We calculated the minimum direct gaps for 8 crystals that contain tellurium, using HSE03 in the unnamed code, and collected the results in the table that follows. The starting point is a set of structures relaxed with PBEsol, a different method from the one behind these results. We didn't calculate the mean atomic mass. You can read it off the chemical formula.

```
crystal           mean atomic mass (u)  minimum direct gap (eV)
Pb2Bi2Te5 (Cm)                   163.4                     0.36
ZnCdHg4Te6 (Cm)                  145.5                     0.43
Ge2Bi2Te5 (Cm)                   133.5                     0.44
SnPbTe2 (R-3m)                   145.3                     0.50
Ag2Bi2Te3S3 (Cm)                 111.3                     0.58
Zn4TeSe2S (P3m1)                  72.4                     1.24
Pb4TeSe2S (P3m1)                 143.3                     1.29
Mg4TeSe2S (P3m1)                  51.9                     2.33
```

Of all the crystals here, the minimum direct gap is largest for Mg4TeSe2S (2.33 eV) and smallest for Pb2Bi2Te5 (0.36 eV). On the whole, the higher the mean atomic mass, the smaller the minimum direct gap, as a rule rather than without fail.

Compare Pb4TeSe2S with Ag2Bi2Te3S3. The mean atomic mass is higher for Pb4TeSe2S (143.3 u against 111.3 u), but the minimum direct gap of Pb4TeSe2S is larger (1.29 eV against 0.58 eV). The mean atomic mass of ZnCdHg4Te6 is 145.5 u and that of Pb4TeSe2S is 143.3 u, about the same. Their minimum direct gaps, though, come out quite different: 0.43 eV and 1.29 eV. The 3 crystals that contain selenium have a mean minimum direct gap of 1.62 eV, while the others average 0.46 eV.